# Maximum atomic spin moments of crystals that contain ruthenium

Using PBE in VASP, maximum atomic spin moments were calculated for 14 crystals that contain ruthenium, and the table gives the results. The mean atomic mass is not a result of the calculations but follows directly from the formula.

| crystal | mean atomic mass (u) | max. spin moment of an atom (μB) |
|---|---|---|
| Ag2Pt3Ru5 (Cmmm) | 130.63 | 0.4 |
| CoRuSn2 (P2_1) | 99.36 | 0.9 |
| CoRu5 (P-3m1) | 94.05 | 1.2 |
| MnRu3 (Pmmm) | 89.54 | 2.0 |
| Ni7RhRu8As8 (Fm-3m) | 80.07 | 0.3 |
| CoRu (P2/m) | 80.00 | 1.1 |
| MnCoRu2 (Imm2) | 79.00 | 2.8 |
| CoNiRu (I4mm) | 72.90 | 1.2 |
| Zn2FeRu3Si2 (I4mm) | 68.25 | 1.7 |
| TaIr2RuO8 (Cmm2) | 66.20 | 0.6 |
| Co5Ru (P-3m1) | 65.96 | 1.7 |
| BaSr2Ru3O9 (P4/mmm) | 50.65 | 1.4 |
| NaLaRu2O6 (Amm2) | 46.00 | 0.5 |
| Li4Co3RuO8 (R-3m) | 27.10 | 0.8 |

MnCoRu2 shows the largest maximum atomic spin moment here (2.8 μB), Ni7RhRu8As8 the smallest (0.3 μB). In this table the maximum atomic spin moment and the mean atomic mass show no clear relation.